## Calculated lattice parameter a and density for crystals of space group P3m1 that contain tin

Listed are 11 crystals of space group P3m1 that contain tin with their lattice parameter a and density, as calculated with r2SCAN+D3(BJ)-ATM in the unnamed code. Unlike the other columns, the mean atomic mass comes from the formula alone.

| crystal | a (Å) | mean atomic mass (u) | density (g/cm³) |
|---|---|---|---|
| HfSn2Se3S3 | 3.7277 | 83.2 | 5.621 |
| TiSn2Se3S3 | 3.6677 | 68.7 | 4.838 |
| TiNb2SnS8 | 3.4632 | 50.7 | 4.123 |
| ZrNb2SnS8 | 3.5297 | 54.4 | 4.238 |
| WSnSeS3 | 3.4059 | 79.6 | 6.306 |
| Si2GeSnC2 | 3.4948 | 45.3 | 4.893 |
| SiGe4Sn | 4.0758 | 72.9 | 5.044 |
| SnSeS | 3.7454 | 76.6 | 5.114 |
| Si5SnC6 | 3.1523 | 27.6 | 4.110 |
| HfNb2SnS8 | 3.5198 | 61.6 | 4.821 |
| SiSn7 | 4.5235 | 107.4 | 5.425 |

The lattice parameter a is largest for SiSn7, at 4.5235 Å, and smallest for Si5SnC6, at 3.1523 Å. A higher mean atomic mass generally goes with a larger lattice parameter a in this set. Against this tendency, WSnSeS3 has a higher mean atomic mass than ZrNb2SnS8 (79.6 u against 54.4 u) and still a smaller lattice parameter a (3.4059 Å against 3.5297 Å).